### Crystals that contain oxygen: elastic constant C33 and maximum zone-centre phonon frequency without LO shift

The elastic constant C33 and maximum zone-centre phonon frequency without LO shift listed here for 16 crystals that contain oxygen are calculated values. We obtained them with MACE-MPA-0 in MACE.

```
crystal,structure,C33 (GPa),"max. phonon at Γ, no LO shift (cm⁻¹)"
Hf2CO,R-3m,385.6,453.52
AlBO3,R-3c,357.4,1204.39
Ga2CO,R-3m,330.4,377.46
Ba3ZrRu2O9,P-3m1,256.6,707.31
Mg2HfSnO6,R3,241.2,644.42
LiTaO3,R3c,239.8,894.14
Mg2HfTiO6,R3,237.5,669.33
Hf8O13,R-3,185.0,598.08
InAg5BiO6,P312,162.0,448.49
Ba2SrRuO6,R-3,139.9,685.16
TiCdB2O6,R-3,138.6,1153.57
Mg2GeO4,I-42d,135.3,714.04
Ba2TiPbO6,P4mm,124.7,685.21
Hf2Ge3SnO9,P3m1,124.1,705.30
BaYCuRuO5,P4mm,104.3,535.96
Pt3PO4F3,R3,83.4,941.43
```

In this table the maximum zone-centre phonon frequency without LO shift and the elastic constant C33 show no clear relation.